### Energy above the bulk and band gap for a set of sheets that contain sulfur

For 9 sheets that contain sulfur, the energy above the bulk and band gap were calculated with r2SCAN+D3(BJ), using VASP 6.6.1, and are given in the following table.

| crystal | form | energy above the bulk (J/m²) | band gap (eV) |
|---|---|---|---|
| GaIn3Se2S2 | single layer | 0.253 | 2.04 |
| SiS2 | 3 layers | 0.311 | 1.97 |
| Ga4In2SeS5 | 2 layers | 0.277 | 1.96 |
| WMo3Se7S | single layer | 0.438 | 1.59 |
| NbSeSBr2 | 2 layers | 0.277 | 1.35 |
| Bi3SbTeSe3S2 | 2 layers | 0.336 | 0.52 |
| BiSb3Te3S3 | 2 layers | 0.309 | 0.51 |
| MoTeS | 3 layers | 0.688 | 0.00 |
| Nb2PdSe3S3 | 2 layers | 0.457 | 0.00 |

A larger band gap goes, as a rule, with a lower energy above the bulk. An exception is WMo3Se7S compared with BiSb3Te3S3. Although WMo3Se7S has the larger band gap, 1.59 eV against 0.51 eV, its energy above the bulk of 0.438 J/m² is higher than the 0.309 J/m² of BiSb3Te3S3.